Results for crystals of 5 elements: formation energy, band gap and effective electron mass

The table lists formation energy, band gap and effective electron mass for 9 crystals of 5 elements, calculated with PBE in SIESTA. The band gaps obtained with PBE are usually somewhat smaller than the measured ones.

| crystal | formation energy (eV/atom) | band gap (eV) | electron mass (mₑ) |
|---|---|---|---|
| BaZrHfPbO6 (Pmm2) | -3.073 | 3.4 | 0.589 |
| LaYAlGaO6 (R3) | -3.020 | 4.5 | 0.565 |
| Mg3Zn3Al3GaO12 (Cm) | -2.298 | 2.5 | 0.287 |
| MgSc4ZnN4F4 (F-43m) | -2.272 | 1.9 | 0.388 |
| NaLiMgMn3O8 (R3m) | -2.083 | 1.2 | 1.502 |
| ZnAlGa3CdO8 (Cm) | -1.759 | 1.1 | 0.212 |
| Mg3ZnSi2Ge2N8 (P1) | -0.910 | 2.9 | 0.269 |
| Y2AlGaIn2N6 (Pm) | -0.726 | 1.2 | 0.161 |
| Al4In4SbAs3P4 (R3m) | -0.347 | 0.8 | 0.082 |

Of all the entries, LaYAlGaO6 reaches the largest band gap and Al4In4SbAs3P4 the smallest, with 4.5 eV and 0.8 eV respectively. In most pairs of crystals, the one with the larger band gap has the lower formation energy. A departure from this pattern is seen for Mg3ZnSi2Ge2N8 and MgSc4ZnN4F4. Their band gaps are 2.9 eV and 1.9 eV, so Mg3ZnSi2Ge2N8 has the larger band gap, but the formation energies are -0.910 eV/atom and -2.272 eV/atom, so the formation energy of Mg3ZnSi2Ge2N8 is higher.